# Band gaps across a set of crystals of space group Cm

We calculated the band gaps of 8 crystals of space group Cm with PBEsol, running the calculations in GPAW 26.7.0 with local orbitals. The table gathers the results. The structures used here were relaxed beforehand with PBE, another method. The mean atomic mass was not calculated in the usual sense. You can get it from the formula alone.

```
crystal       mean atomic mass (u)  band gap (eV)
AlGa5P6                         47           1.60
Al3In3Sb4P2                     81           0.00
Hf2Ta3WC6                       96           0.00
SiGe                            50           0.55
AlGa6As5P2                      63           0.68
WMoPb4O10                       79           2.92
Al3In3Sb4AsP                    85           0.00
Al3In3Sb4As2                    89           0.00
```

As a rough rule, crystals with a larger band gap tend to have a lower mean atomic mass. WMoPb4O10 and SiGe run against this tendency. WMoPb4O10 has the larger band gap of the two (2.92 eV and 0.55 eV), while its mean atomic mass is higher (79 u and 50 u).